**Maximum zone-centre phonon frequency without LO shift, elastic constant C11, elastic constant C13 and elastic constant C44 of crystals of space group P3m1 that contain tin**

For 11 crystals of space group P3m1 that contain tin, we calculated the maximum zone-centre phonon frequency without LO shift, elastic constant C11, elastic constant C13 and elastic constant C44 using PET-OMat-S as implemented in UPET, and the results are collected here.

```
crystal      max. phonon at Γ, no LO shift (cm⁻¹)  C11 (GPa)  C13 (GPa)  C44 (GPa)
Si4Ge3Sn5                                  418.61      91.02       24.9      26.59
TiGeSnC                                    649.02     101.19       65.2      25.65
CuAuPdSn                                   223.82      85.13       75.1      23.07
VGeSnC                                     588.44      81.88       82.8      18.47
Si6Ge7Sn2C                                 694.66     107.15       34.2      25.72
Ge5Sn2C                                    509.32      79.12       29.8      29.65
Co7Pd2Sn3                                  251.13     217.59      103.6      18.12
Cu5Pd4Sn3                                  179.34     177.75       91.8      13.12
Mg4SiSn3As8                                388.48      67.02       24.0      14.40
Sn2PbC3                                    609.87     223.55       39.8      65.33
NiCuSn                                     214.58      86.48       94.3      15.70
```

The elastic constant C44 and the maximum zone-centre phonon frequency without LO shift broadly rise together: where the elastic constant C44 is higher, the maximum zone-centre phonon frequency without LO shift is mostly higher. Ge5Sn2C and TiGeSnC go against this trend: Ge5Sn2C has the higher elastic constant C44 of the two (29.65 GPa against 25.65 GPa), yet its maximum zone-centre phonon frequency without LO shift is lower (509.32 cm⁻¹ against 649.02 cm⁻¹).

A similar elastic constant C44 does not mean a similar maximum zone-centre phonon frequency without LO shift: VGeSnC and Co7Pd2Sn3 have 18.47 GPa and 18.12 GPa, but 588.44 cm⁻¹ and 251.13 cm⁻¹. The mean maximum zone-centre phonon frequency without LO shift comes to 610.26 cm⁻¹ across the 5 crystals that contain carbon, and to 279.33 cm⁻¹ across the others. Whether each of these crystals can actually be made is not settled by such calculations, and some are known only on paper.